**Computed defect formation energy, maximum shift of a host atom and outward shift of the neighbours for a set of gallium vacancies**

The table below lists the defect formation energy, maximum shift of a host atom and outward shift of the neighbours of 6 gallium vacancies. All values were calculated with PBEsol in Quantum ESPRESSO.

| crystal | crystal structure | defect | defect formation energy (eV) | max. shift of a host atom (Å) | mean outward shift of neighbours (Å) |
|---|---|---|---|---|---|
| AlGaPN | P3m1 | Ga vacancy, cell of 35 atoms | 2.9 | 0.45 | 0.26 |
| AlGa4InN6 | P3m1 | Ga vacancy (site 4 of 4), cell of 35 atoms | 7.6 | 0.31 | 0.21 |
| InGaZnO4 | R3m | Ga vacancy, cell of 27 atoms | 8.6 | 0.44 | 0.17 |
| YSc2GaN4 | Pmmm | Ga vacancy, cell of 31 atoms | 5.8 | 0.19 | 0.13 |
| Ti2GaC | P6_3/mmc | Ga vacancy, cell of 31 atoms | 2.9 | 0.04 | 0.00 |
| TiGa | P4/mmm | Ga vacancy, cell of 31 atoms | 2.6 | 0.05 | -0.02 |

Among these crystals, the outward shift of the neighbours is largest for the Ga vacancy in AlGaPN and smallest for the Ga vacancy in TiGa, with values of 0.26 Å and -0.02 Å respectively. There is a general tendency for the maximum shift of a host atom to be larger where the outward shift of the neighbours is larger.

The trend does not hold for the Ga vacancy in AlGa4InN6 and the Ga vacancy in InGaZnO4. Although the outward shift of the neighbours of the Ga vacancy in AlGa4InN6 is larger (0.21 Å compared with 0.17 Å), its maximum shift of a host atom of 0.31 Å is smaller than the 0.44 Å of the Ga vacancy in InGaZnO4. It is useful to divide the table into two groups. For the 3 crystals that contain nitrogen, the mean outward shift of the neighbours is 0.20 Å. For the other crystals it is 0.05 Å.